Computed lattice parameter c, mean nearest-neighbour distance and density for crystals of space group I-42d that contain sulfur

Using UPET at the PET-MAD-S 1.6+D3(BJ) level, we obtained the lattice parameter c, mean nearest-neighbour distance and density of 10 crystals of space group I-42d that contain sulfur, as listed below. From the formula alone, the mean atomic mass is fixed, so it is not a computed result.

| crystal | mean atomic mass (u) | c (Å) | mean nearest-neighbour distance (Å) | density (g/cm³) |
|---|---|---|---|---|
| LiAlS2 | 24.51 | 10.231 | 2.2953 | 2.1 |
| LiGaS2 | 35.20 | 10.274 | 2.3080 | 3.0 |
| ScCuS2 | 43.16 | 11.242 | 2.3377 | 3.5 |
| AlCuS2 | 38.66 | 10.401 | 2.2642 | 3.6 |
| SnS2 | 60.94 | 10.350 | 2.4049 | 3.8 |
| GaCuS2 | 49.35 | 10.456 | 2.2824 | 4.5 |
| AgGaS2 | 60.43 | 10.248 | 2.3434 | 4.7 |
| CuInS2 | 60.62 | 11.159 | 2.3421 | 4.8 |
| CuBiS2 | 84.16 | 10.904 | 2.3978 | 5.9 |
| La2PbS4 | 87.61 | 8.770 | 2.9011 | 6.1 |

Of all entries, ScCuS2 has the largest lattice parameter c (11.242 Å) and La2PbS4 the smallest (8.770 Å). No clear relation between mean nearest-neighbour distance and lattice parameter c is apparent in this table. Averaged over the 5 crystals that contain copper, the lattice parameter c is 10.832 Å. The remaining ones average 9.975 Å.